### Results for tantalum-doped crystals that contain molybdenum: density of states near the Fermi level and substitution energy

The table lists the density of states near the Fermi level and substitution energy of 8 tantalum-doped crystals that contain molybdenum, calculated with PBEsol in VASP.

```
crystal	crystal structure	defect	DOS within 0.4 eV of the Fermi level (states/eV per atom)	substitution energy (eV)
W3Mo4	R3m	Ta-doped, cell of 28 atoms	0.538	-0.490
WMo7	Im-3m	Ta-doped, cell of 32 atoms	0.623	-0.530
W2MoN3	P-6m2	Ta-doped, cell of 24 atoms	0.437	-2.204
Ru7Mo	Cmm2	Ta-doped, cell of 32 atoms	0.817	-0.482
NbMoB4	P6/mmm	Ta-doped, cell of 24 atoms	0.378	0.230
TiMo	CsCl type	Ta-doped, cell of 32 atoms	1.436	0.254
WMo3C4	Imm2	Ta-doped, cell of 32 atoms	0.235	-0.126
ZrHfWMo3	R3m	Ta-doped, cell of 24 atoms	0.573	0.059
```

Substitution energy and density of states near the Fermi level show no consistent trend with respect to each other here. The highest substitution energy belongs to Ta-doped TiMo and the lowest substitution energy to Ta-doped W2MoN3.

All defects are neutral. Energies refer to exchange of atoms with the pure elements.